The following values of change in volume per atom, gap between filled and empty levels and distance to the site's neighbours for 7 silver-doped crystals are calculated, not measured. The calculations used r2SCAN as implemented in the unnamed code.

```json
[
  {"crystal": "BeCdGe2P4", "crystal structure": "I-4", "defect": "Ag-doped, cell of 40 atoms", "change in volume (%)": -0.68, "gap between filled and empty levels (eV)": 0.00, "mean distance to neighbours (Å)": 2.4273},
  {"crystal": "GaSb", "crystal structure": "zinc blende", "defect": "Ag-doped, cell of 32 atoms", "change in volume (%)": 0.10, "gap between filled and empty levels (eV)": 0.00, "mean distance to neighbours (Å)": 2.6664},
  {"crystal": "MgSe", "crystal structure": "rock salt", "defect": "Ag-doped, cell of 54 atoms", "change in volume (%)": 0.24, "gap between filled and empty levels (eV)": 0.00, "mean distance to neighbours (Å)": 2.7837},
  {"crystal": "BaYCuS3", "crystal structure": "Cmcm", "defect": "Ag-doped, cell of 36 atoms", "change in volume (%)": 0.95, "gap between filled and empty levels (eV)": 1.47, "mean distance to neighbours (Å)": 2.5256},
  {"crystal": "BaCuSi2P3", "crystal structure": "P2_1/m", "defect": "Ag-doped, cell of 42 atoms", "change in volume (%)": 1.01, "gap between filled and empty levels (eV)": 0.87, "mean distance to neighbours (Å)": 2.4979},
  {"crystal": "Cu2ZnSnS4", "crystal structure": "I-42m", "defect": "Ag-doped, cell of 40 atoms", "change in volume (%)": 1.47, "gap between filled and empty levels (eV)": 0.32, "mean distance to neighbours (Å)": 2.5048},
  {"crystal": "Cu2SiS3", "crystal structure": "Cmc2_1", "defect": "Ag-doped, cell of 36 atoms", "change in volume (%)": 1.70, "gap between filled and empty levels (eV)": 1.56, "mean distance to neighbours (Å)": 2.4897}
]
```

The change in volume per atom and the gap between filled and empty levels tend to go up and down together across the table. The tendency does not hold for Ag-doped BaYCuS3 and Ag-doped Cu2ZnSnS4. Although Ag-doped BaYCuS3 has a larger gap between filled and empty levels (1.47 eV, against 0.32 eV for Ag-doped Cu2ZnSnS4), its change in volume per atom of 0.95 % is smaller than the 1.47 % of Ag-doped Cu2ZnSnS4. The 4 crystals that contain copper have a mean gap between filled and empty levels of 1.05 eV. For the remainder the mean is 0.00 eV.